Each row gives one of 9 point defects in crystals that contain tantalum. The columns hold the substitution energy, change in volume per atom and distance to the site's neighbours, as calculated with PBEsol in VASP 6.6.1.

| crystal | crystal structure | defect | substitution energy (eV) | change in volume (%) | mean distance to neighbours (Å) |
|---|---|---|---|---|---|
| Ba2ZrTaO6 | Fm-3m | Hf-doped, cell of 40 atoms | -0.3 | -0.333 | 2.09 |
| Ta6GeSn | Pm-3 | As-doped, cell of 32 atoms | -0.1 | -0.132 | 2.89 |
| TaNbAl6 | P4/mmm | Ti-doped, cell of 32 atoms | 0.1 | -0.028 | 2.80 |
| TaNbN2 | Pmm2 | C-doped, cell of 32 atoms | 1.9 | 0.268 | 2.22 |
| LaTaN2O | Fmmm | C-doped, cell of 30 atoms | 3.7 | 0.630 | 2.10 |
| TaNbSi4 | P2 | Hf-doped, cell of 36 atoms | 0.2 | 0.720 | 2.72 |
| TaNbV2O10 | P4 | N-doped, cell of 28 atoms | 5.3 | 0.830 | 1.87 |
| Li2TaNbO6 | R3 | Mn-doped, cell of 40 atoms | 3.1 | 1.448 | 2.17 |
| ScTaC2 | R-3m | Pb-doped, cell of 28 atoms | 8.2 | 2.836 | 2.37 |

Pb-doped ScTaC2 has the highest substitution energy in the table, at 8.2 eV. Hf-doped Ba2ZrTaO6 has the lowest, at -0.3 eV. Sorting by change in volume per atom roughly sorts by substitution energy in the same direction. The match is not exact. Compare Hf-doped TaNbSi4 with C-doped TaNbN2. The change in volume per atom of Hf-doped TaNbSi4 is larger, at 0.720 % versus 0.268 %. Its substitution energy, at 0.2 eV versus 1.9 eV, is lower all the same.

The defects are neutral. Their energies are for atoms exchanged with the pure elements.